## Computed densities of states near the Fermi level for a set of crystals of three elements

Calculations with r2SCAN in VASP 6.6.1 supply the densities of states near the Fermi level of the 11 crystals of three elements gathered in the following table. The crystal structures had been relaxed with LDA before these calculations. Mean atomic masses are taken from the formula rather than from the calculations.

| crystal | structure | DOS within 0.2 eV of the Fermi level (states/eV per atom) | mean atomic mass (u) |
|---|---|---|---|
| MnFePt | P3m1 | 1.3 | 102 |
| V6BiN2 | P312 | 0.8 | 60 |
| TaRuO4 | Cmmm | 0.5 | 58 |
| Ru2AsS | Pmm2 | 0.5 | 77 |
| Fe3NiB2 | Fmm2 | 0.4 | 41 |
| NbSbTe4 | Cmmm | 0.4 | 121 |
| LaPd2Sb2 | P4/nmm | 0.3 | 119 |
| Pt2SiGe | P2_1 | 0.3 | 123 |
| Ti3NbC4 | R-3m | 0.2 | 36 |
| MgZnCu | Imma | 0.2 | 51 |
| CaCdSn | P-62m | 0.1 | 90 |

Here the density of states near the Fermi level and the mean atomic mass appear to vary independently of each other. Between CaCdSn and MnFePt lies the full spread in density of states near the Fermi level, from 0.1 states/eV per atom to 1.3 states/eV per atom.